# Computed minimum direct gaps for crystals that contain lead

Computed with PBE (GPAW): minimum direct gaps for 8 crystals that contain lead. All structures had been relaxed with r2SCAN before these runs. Mean atomic masses are from the formulas, not from the runs.

```
crystal,structure,minimum direct gap (eV),mean atomic mass (u)
PbSe2O5,P2_1/c,3.26,55.64
ZrTiPb2O6,I4mm,2.63,64.95
SrSn2PbO6,P4/mmm,2.38,62.82
ZrTi2Pb3O9,Pmm2,2.31,63.50
PbTiO3,cubic perovskite,1.62,60.61
HgPb3S4,P3m1,0.95,118.80
Pb3TeSe2,P-3m1,0.57,151.19
SnPb3Te4,P4/mmm,0.38,156.34
```

Crystals with a larger minimum direct gap mostly have a lower mean atomic mass. One exception is ZrTiPb2O6. Its minimum direct gap is larger than that of PbTiO3 (2.63 eV vs 1.62 eV), but its mean atomic mass is higher (64.95 u vs 60.61 u). The largest minimum direct gap belongs to PbSe2O5 (3.26 eV) and the smallest to SnPb3Te4 (0.38 eV).